This entry records the mean nearest-neighbour distances of 9 crystals of three elements. The values came from SevenNet-0+D3(BJ) calculations run in SevenNet. Unlike the other columns, the mean atomic mass followed directly from the formula.

| crystal | mean atomic mass (u) | mean nearest-neighbour distance (Å) |
|---|---|---|
| GaBSb2 (P-4m2) | 81.0 | 2.3634 |
| CdHg2S3 (P3m1) | 101.6 | 2.5529 |
| Mg3ZnO4 (R-3m) | 25.3 | 2.1070 |
| Mg2SiO4 (spinel) | 20.1 | 1.7859 |
| GaInO3 (R3m) | 46.5 | 2.0042 |
| ZrGeO4 (Cmmm) | 38.0 | 1.9442 |
| SiPbO4 (Cmmm) | 49.9 | 1.8564 |
| ZnCd5O6 (P31m) | 60.3 | 2.1149 |
| TiSi3O8 (P3) | 21.7 | 1.6380 |

Of the crystals in the table, CdHg2S3 had the largest mean nearest-neighbour distance (2.5529 Å) and TiSi3O8 the smallest mean nearest-neighbour distance (1.6380 Å). A larger mean nearest-neighbour distance tended to go with a higher mean atomic mass in this table.

One case ran the other way: Mg3ZnO4, with the larger mean nearest-neighbour distance (2.1070 Å against 1.8564 Å for SiPbO4), had a mean atomic mass of 25.3 u, lower than the 49.9 u of SiPbO4. Similar mean nearest-neighbour distance did not mean similar mean atomic mass here. For Mg3ZnO4 and ZnCd5O6 the mean nearest-neighbour distance was 2.1070 Å and 2.1149 Å, while the mean atomic mass was 25.3 u and 60.3 u.